The table below lists distance to the site's neighbours and change in volume per atom for 8 point defects in crystals that contain phosphorus. All values are calculated, using SevenNet-l3i5+D3(BJ) in SevenNet 0.13.0.

\begin{tabular}{lrrrr}
\hline
crystal & crystal structure & defect & mean distance to neighbours (Å) & change in volume (\%) \\
\hline
GaP & zinc blende & 12.5\% Si & 2.28 & -0.803 \\
B3PN2 & R32 & O-doped, cell of 36 atoms & 1.48 & 0.206 \\
TiPI & P3m1 & S-doped, cell of 27 atoms & 2.41 & -0.806 \\
Al2PN & R3m & 14.3\% S & 2.31 & 1.245 \\
K4ZnP2 & R-3m & Ba-doped, cell of 28 atoms & 3.65 & 0.888 \\
NaSrIn3P4 & P-43m & Cd-doped, cell of 36 atoms & 2.56 & 0.410 \\
In2AsP & R3m & Si-doped, cell of 28 atoms & 2.33 & -2.003 \\
CdP2 & I4\_122 & Al-doped, cell of 24 atoms & 2.44 & -2.421 \\
\hline
\end{tabular}

I looked for a relation between distance to the site's neighbours and change in volume per atom. In this table there isn't a clear one. The distance to the site's neighbours is almost equal for Al2PN with 14.3% S (2.31 Å) and Si-doped In2AsP (2.33 Å). The change in volume per atom is not. It is 1.245 % for Al2PN with 14.3% S and −2.003 % for Si-doped In2AsP.